Log entry: change in volume per atom and distance to the site's neighbours of phosphorus-doped crystals

This entry collects 8 phosphorus-doped crystals. For each one I list the change in volume per atom and distance to the site's neighbours, calculated in the unnamed plane-wave code at the PBEsol level.

| crystal | crystal structure | defect | change in volume (%) | mean distance to neighbours (Å) |
|---|---|---|---|---|
| Cu2PdO4 | I4_1/a | P-doped, cell of 28 atoms | 2.69 | 2.2136 |
| MoPb2 | P6_222 | P-doped, cell of 27 atoms | −0.01 | 3.2226 |
| KMo3Se3 | P6_3/m | P-doped, cell of 28 atoms | −0.26 | 2.5190 |
| Si2Ge | P3m1 | P-doped, cell of 54 atoms | −0.48 | 2.3565 |
| Cd5Te2SeS2 | R3m | P-doped, cell of 30 atoms | −0.49 | 2.4852 |
| Si12Ge3Sn | Cm | P-doped, cell of 48 atoms | −0.61 | 2.3429 |
| BaRu2As2 | I4/mmm | P-doped, cell of 25 atoms | −0.69 | 2.2922 |
| Sn4Pb2Se3S3 | Pm | P-doped, cell of 24 atoms | −1.91 | 2.8459 |

Of all rows, P-doped Cu2PdO4 shows the largest change in volume per atom, at 2.69 %. The smallest change in volume per atom belongs to P-doped Sn4Pb2Se3S3, at −1.91 %. There is no clear trend linking the distance to the site's neighbours to the change in volume per atom across these rows.